**Calculated change in volume per atom, distance to the site's neighbours, maximum atomic spin moment and maximum gap near the Fermi level of gallium-doped crystals that contain oxygen**

Below are change in volume per atom, distance to the site's neighbours, maximum atomic spin moment and maximum gap near the Fermi level for 9 gallium-doped crystals that contain oxygen. These are calculated values, obtained with PBE in VASP.

```
crystal    crystal structure                      defect  change in volume (%)  mean distance to neighbours (Å)  max. spin moment of an atom (μB)  max. gap near the Fermi level (eV)
CaSnB2O6                 R-3  Ga-doped, cell of 40 atoms                  -1.1                            2.031                              0.07                                 3.7
ZrMnO3                   R3c  Ga-doped, cell of 40 atoms                  -0.5                            2.077                              4.34                                 1.5
CaLa2RuO6                R-3  Ga-doped, cell of 40 atoms                   0.0                            2.035                              1.63                                 1.8
NiWO4                   P2/c  Ga-doped, cell of 24 atoms                   0.3                            2.019                              1.42                                 0.6
HfMnO3                   R3c  Ga-doped, cell of 40 atoms                   0.5                            2.303                              4.37                                 0.8
HfTiGe2O8              I-4m2  Ga-doped, cell of 24 atoms                   0.9                            1.858                              0.10                                 2.8
GeO2                      C2  Ga-doped, cell of 24 atoms                   2.7                            1.838                              0.16                                 3.3
ZrHfSi2O8                I-4  Ga-doped, cell of 24 atoms                   2.8                            1.860                              0.09                                 4.3
SiO2                    C2/c  Ga-doped, cell of 36 atoms                   3.3                            1.826                              0.16                                 5.1
```

Ga-doped HfMnO3 and Ga-doped CaSnB2O6 mark the two ends of the maximum atomic spin moment range. The value is 4.37 μB for Ga-doped HfMnO3 and 0.07 μB for Ga-doped CaSnB2O6. Where the maximum atomic spin moment is larger, the maximum gap near the Fermi level is mostly smaller. Ga-doped ZrMnO3 and Ga-doped NiWO4 go against this tendency. Ga-doped ZrMnO3 has the larger maximum atomic spin moment of the two (4.34 μB against 1.42 μB). Yet its maximum gap near the Fermi level is larger: 1.5 eV against 0.6 eV.